For 20 point defects in crystals that contain silicon, change in volume per atom and distance to the site's neighbours were calculated with PET-OMat-S using UPET. The results are given below.

| crystal | crystal structure | defect | change in volume (%) | mean distance to neighbours (Å) |
|---|---|---|---|---|
| BaSc4Si3 | P4/mmm | 6.25% Mn | -1.356 | 2.97 |
| HfNi2Si2 | I4/mmm | Sc-doped, cell of 25 atoms | 0.551 | 2.98 |
| Zr5Si3 | P6_3/mcm | Sb-doped, cell of 48 atoms | 0.884 | 3.01 |
| ZrSiO4 | I4_1/a | Lu-doped, cell of 24 atoms | 1.782 | 2.29 |
| YSi2 | P6/mmm | 6.25% Ge | 0.921 | 2.46 |
| MnSi | P2_13 | 25% Zn | 5.484 | 2.65 |
| WSiC2 | P6_3mc | 25% Bi | 12.557 | 2.56 |
| CaSi2 | R-3m | Ga-doped, −1.2% biaxial strain in the (0001) plane, cell of 48 atoms | -0.021 | 2.45 |
| Si7Ge | Cm | 3.57% Al | 1.070 | 2.45 |
| Co4Si3Ge | R3 | Cu-doped, cell of 32 atoms | -0.445 | 2.57 |
| CoSi | R3 | 12.5% Fe, +1.6% biaxial strain in the (111) plane | -0.054 | 2.54 |
| Si5Ge3Sn2 | R3m | 20% Mn | -12.581 | 2.37 |
| Si3GeO8 | C2/m | 6.25% N | 0.795 | 1.85 |
| CaMnSi | P4/nmm | 25% Al | 3.692 | 2.49 |
| SiGe5N8 | I-4 | C-doped, cell of 28 atoms | 0.981 | 1.90 |
| ZrSiC2 | R3m | 25% Sb | -0.109 | 2.15 |
| SiC | R3m | 14.3% Ga | 2.941 | 2.02 |
| Si6SnC7 | R3m | 4.76% P | 2.822 | 2.19 |
| Si4Ge3 | R3m | 4.17% P | -0.340 | 2.38 |
| Si | I4_1/amd | Ga-doped, cell of 32 atoms | 0.893 | 2.65 |

Change in volume per atom and distance to the site's neighbours do not follow each other in any evident way here. The largest distance to the site's neighbours in the table belongs to Sb-doped Zr5Si3 (3.01 Å), the smallest to Si3GeO8 with 6.25% N (1.85 Å).